### Elastic constant C33, elastic constant C44, volume per atom and elastic constant C12 for a set of crystals of space group I4/mcm

Listed are 7 crystals of space group I4/mcm together with their elastic constant C33, elastic constant C44, volume per atom and elastic constant C12. The numbers come from calculations with PBEsol, run in Quantum ESPRESSO 7.5.

| crystal | C33 (GPa) | C44 (GPa) | volume per atom (Å³) | C12 (GPa) |
|---|---|---|---|---|
| BaZrO3 | 320 | 63.7 | 14.6 | 95 |
| Ti2Fe | 269 | 23.2 | 14.4 | 183 |
| PdSi2 | 232 | 17.1 | 14.7 | 92 |
| KHF2 | 49 | 11.2 | 13.3 | 25 |
| CsHF2 | 41 | 6.6 | 18.0 | 19 |
| KClF4 | 37 | 9.7 | 16.8 | 17 |
| KHBr2 | 17 | 5.4 | 26.9 | 14 |

At 26.9 Å³, KHBr2 tops the table in volume per atom, while KHF2 sits at the bottom with 13.3 Å³. Looking down the table, you will see that a smaller volume per atom mostly comes with a higher elastic constant C44, although not in every case. A case that breaks the pattern is BaZrO3. Its elastic constant C44 of 63.7 GPa is higher than the 11.2 GPa of KHF2, and yet its volume per atom, at 14.6 Å³, is larger than the 13.3 Å³ of KHF2.